The table lists the formation energy and estimated Vickers hardness of 14 crystals that contain arsenic, calculated with PET-OMat-S in UPET.

```
crystal      structure  formation energy (eV/atom)  estimated Vickers hardness (GPa)
GaIn7Sb7As         R3m                      -0.118                              2.58
In4Sb3As         P-43m                      -0.133                              2.81
AlIn5Sb3As3       P3m1                      -0.160                              3.08
In8Sb3As5         Pmm2                      -0.173                              3.23
In4Sb2AsP         Pmm2                      -0.144                              3.25
In6SbAsP4           Pm                      -0.187                              4.16
GaInAsN           Pmm2                      -0.008                              4.18
Al2GaSbAs2       I-4m2                      -0.295                              5.07
AlGa2As3            Pm                      -0.380                              5.93
AlGa2As2P         P3m1                      -0.407                              6.25
AlBSbAs           Pmm2                       0.161                              6.27
Al3GaB2As6          Cm                      -0.151                              7.45
Ga5AsN4            R3m                      -0.282                              9.54
B5Sb3As2          Imm2                       0.270                             13.70
```

The highest formation energy belongs to B5Sb3As2 (0.270 eV/atom). The lowest belongs to AlGa2As2P (-0.407 eV/atom). Within this set, knowing the estimated Vickers hardness of a crystal says little about its formation energy.